Table of volume per atom, formation energy and lattice parameter c for crystals with the wurtzite structure

I ran PET-OMAD-S+D3(BJ) calculations in UPET for 14 crystals with the wurtzite structure, and the table collects the resulting volume per atom, formation energy and lattice parameter c. The mean atomic mass is listed for reference. It is fixed by the formula rather than computed.

```
crystal  volume per atom (Å³)  mean atomic mass (u)  formation energy (eV/atom)  c (Å)
InSb                    33.34                 118.3                       0.015  7.486
InAs                    27.37                  94.9                      -0.123  6.990
ZnTe                    26.97                  96.5                      -0.310  6.975
MgSe                    25.29                  51.6                      -1.178  6.704
CdS                     24.04                  72.2                      -0.665  6.656
LiBr                    23.18                  43.4                      -1.740  6.492
ZnSe                    21.67                  72.2                      -0.599  6.471
AlP                     19.97                  29.0                      -0.507  6.289
LiCl                    19.15                  21.2                      -1.933  6.054
ZnS                     18.69                  48.7                      -0.871  6.150
BeS                     13.80                  20.5                      -1.178  5.580
GaN                     11.19                  41.9                      -0.683  5.157
AlN                     10.28                  20.5                      -1.555  4.952
SiC                     10.17                  20.0                      -0.309  5.019
```

Of all the entries, InSb comes out with the largest lattice parameter c (7.486 Å) and AlN with the smallest (4.952 Å). On the whole, the volume per atom rises along with the lattice parameter c: where the lattice parameter c is larger, the volume per atom is usually larger too. The trend does not hold everywhere. ZnS has a larger lattice parameter c than LiCl (6.150 Å vs. 6.054 Å), and still its volume per atom (18.69 Å³) is smaller than that of LiCl (19.15 Å³).